Density, formation energy and volume per atom calculated for crystals that contain lanthanum

Calculations with PBE in VASP give the density, formation energy and volume per atom of the 11 crystals that contain lanthanum listed in the table below. The mean atomic mass in the table is not a result of the calculations. It follows directly from the formula.

| crystal | density (g/cm³) | mean atomic mass (u) | formation energy (eV/atom) | volume per atom (Å³) |
|---|---|---|---|---|
| Li3La (P4/mmm) | 2.47 | 40 | 0.27 | 26.85 |
| RbLaTi2O6 (P4/mmm) | 5.56 | 42 | -3.02 | 12.44 |
| LaGe (Cmcm) | 5.85 | 106 | -0.52 | 30.04 |
| LaSc2BiO6 (R32) | 6.56 | 53 | -2.90 | 13.52 |
| La2Ga5In5Co (I-4m2) | 6.75 | 97 | -0.27 | 23.83 |
| La2NiSiO6 (P4/mmm) | 6.84 | 46 | -2.63 | 11.19 |
| La3AlGa2O9 (P-3m1) | 6.89 | 48 | -2.85 | 11.68 |
| LaLuTi2O6 (P4/mmm) | 7.04 | 51 | -3.03 | 11.92 |
| LaAuO2 (P6_3/mmc) | 7.77 | 92 | -2.24 | 19.67 |
| LaCo5 (P6/mmm) | 8.28 | 72 | -0.01 | 14.48 |
| LaIr3SiGe (P6_3/mmc) | 12.86 | 136 | -0.79 | 17.57 |

Crystals with a higher formation energy tend to have a larger volume per atom as well, though the rule is not without exceptions. The tendency does not hold for La2NiSiO6 and RbLaTi2O6. Here the crystal with the higher formation energy, La2NiSiO6 (-2.63 eV/atom against -3.02 eV/atom), has the smaller volume per atom: 11.19 Å³ against 12.44 Å³. LaCo5 and LaGe also do not follow the tendency. With -0.01 eV/atom, the formation energy of LaCo5 is higher than the -0.52 eV/atom of LaGe, while the volume per atom of LaCo5, 14.48 Å³, is smaller than that of LaGe, 30.04 Å³. Among the 6 crystals that contain oxygen, the mean volume per atom is 13.40 Å³. The remaining crystals have a mean of 22.55 Å³.